We calculated effective electron mass, effective hole mass and band gap for 11 crystals of space group Imm2. The method was GLLB-SC. The program was GPAW. The results are listed below. The structures used here come from an earlier relaxation with PBEsol. The mean atomic mass is derived from the formula, not from the calculations.

```
crystal	mean atomic mass (u)	electron mass (mₑ)	hole mass (mₑ)	band gap (eV)
Ga5SbAs4	77.0	0.027	0.1	0.4
Si3GeSn2	65.7	0.266	0.1	0.4
Ga3SbAsP	72.8	0.059	0.1	0.7
B3P2N	18.1	0.360	0.3	1.0
Cd3Te2S	104.1	0.105	0.2	1.3
Cd3Se2S	87.9	0.118	0.3	1.7
Al2InAs3	65.6	0.104	0.3	2.1
Zn2CdSeS2	64.4	0.161	0.4	2.4
ZrHfTi2O8	41.1	1.645	2.0	4.6
ZnSiO3	28.3	0.386	1.1	4.6
HfSi2GeO8	36.3	0.421	1.9	5.1
```

Crystals with a larger effective hole mass mostly have a larger effective electron mass as well. Al2InAs3 and Si3GeSn2 run against this tendency. The effective hole mass of Al2InAs3 is larger, at 0.3 mₑ against 0.1 mₑ. Yet its effective electron mass is smaller, at 0.104 mₑ against 0.266 mₑ. A further case runs against the tendency. For Zn2CdSeS2, the effective hole mass is 0.4 mₑ, and for B3P2N it is 0.3 mₑ. The effective electron mass of Zn2CdSeS2 is smaller, at 0.161 mₑ compared to 0.360 mₑ for B3P2N.

Not every crystal listed here is known to be synthesizable. Some are hypothetical.